## Density, band gap and volume per atom for a set of crystals of space group I4_1/amd

The values in the table come from SG4 calculations in VASP and give the density, band gap and volume per atom of 9 crystals of space group I4_1/amd. The column for mean atomic mass comes from the formula alone and not from the calculations.

```
crystal  mean atomic mass (u)  density (g/cm³)  band gap (eV)  volume per atom (Å³)
MgHfN2                     58            8.746            0.7                  11.0
ZrSiO4                     31            4.653            4.7                  10.9
Sn                        119            7.419            0.0                  26.6
Al2Co                      38            4.585            0.0                  13.6
Al2Ni                      38            4.493            0.0                  13.9
HfCdN2                     80           10.618            0.6                  12.5
Al2Cu                      39            4.409            0.0                  14.8
SnO2                       50            6.051            1.5                  13.8
Al2Ir                      82            8.860            0.0                  15.4
```

The density is highest for HfCdN2, at 10.618 g/cm³, and lowest for Al2Cu, at 4.409 g/cm³. The table shows a general tendency for the mean atomic mass to increase along with the density, although not in every case.

An exception is ZrSiO4: its density of 4.653 g/cm³ is higher than that of Al2Cu (4.409 g/cm³), while its mean atomic mass of 31 u is lower than that of Al2Cu (39 u). Although the atoms of Al2Cu are heavier than those of ZrSiO4, Al2Cu has the lower density. The volume per atom explains this: 14.8 Å³ for Al2Cu against 10.9 Å³ for ZrSiO4. HfCdN2 and Sn form a further exception: HfCdN2 has the higher density (10.618 g/cm³ against 7.419 g/cm³), yet its mean atomic mass of 80 u is lower than the 119 u of Sn. What makes Sn less dense than HfCdN2 is the space its atoms occupy, 26.6 Å³ per atom against 12.5 Å³. This more than compensates for their higher mean mass.